Calculated band gaps for crystals that contain cadmium

This entry covers 10 crystals that contain cadmium. Their band gaps come from PBE calculations run in Quantum ESPRESSO. Each crystal structure had first been relaxed with PBEsol, and these calculations build on that. The column for the mean atomic mass is taken from the formula rather than from the calculations.

| crystal | structure | band gap (eV) | mean atomic mass (u) |
|---|---|---|---|
| RbCdF3 | cubic perovskite | 3.1 | 50.97 |
| ZnCd5S6 | R3 | 1.3 | 68.32 |
| Mg3Cd2O5 | I-4m2 | 1.0 | 37.77 |
| Cd4TeS3 | P-43m | 0.7 | 84.18 |
| Cd2SeS | R3m | 0.7 | 83.96 |
| CdSe | zinc blende | 0.6 | 95.69 |
| ZnCd2HgTe4 | I-4 | 0.5 | 125.15 |
| Cd2TeSe | P3m1 | 0.2 | 107.85 |
| CdHg2S3 | Cm | 0.0 | 101.63 |
| HgCdTe2 | R3m | 0.0 | 142.05 |

- Splitting the table helps here: 3 crystals contain mercury, with a mean band gap of 0.2 eV, against 1.1 eV for the others.
- The band gap mostly falls as the mean atomic mass rises.
- ZnCd2HgTe4 and CdHg2S3 go against this: ZnCd2HgTe4 has a mean atomic mass of 125.15 u and CdHg2S3 one of 101.63 u, but the band gap is 0.5 eV for ZnCd2HgTe4 and 0.0 eV for CdHg2S3, so that of ZnCd2HgTe4 is larger.